## Table: bulk modulus and mean nearest-neighbour distance for crystals of space group P-6m2

Below are 8 crystals of space group P-6m2 with their bulk modulus and mean nearest-neighbour distance, each calculated in UPET using PET-OMAD-S.

| crystal | bulk modulus (GPa) | mean nearest-neighbour distance (Å) |
|---|---|---|
| TaW2CN2 | 360.4 | 2.1884 |
| ZrNb2MoN4 | 287.7 | 2.1729 |
| TaNb2C3 | 263.6 | 2.2517 |
| GaIr2Sn | 165.0 | 2.5907 |
| InCuAu2 | 118.6 | 2.7253 |
| Zn7Ag | 103.2 | 2.6856 |
| Mg7Zn | 38.7 | 3.0671 |
| LiMg7 | 33.2 | 3.1271 |

Of all entries, TaW2CN2 has the highest bulk modulus, 360.4 GPa, and LiMg7 the lowest, 33.2 GPa. As a rule, where the mean nearest-neighbour distance is larger, the bulk modulus is lower. Compare TaW2CN2 with ZrNb2MoN4: the mean nearest-neighbour distance of TaW2CN2 is larger at 2.1884 Å (against 2.1729 Å), but its bulk modulus of 360.4 GPa is higher than the 287.7 GPa of ZrNb2MoN4.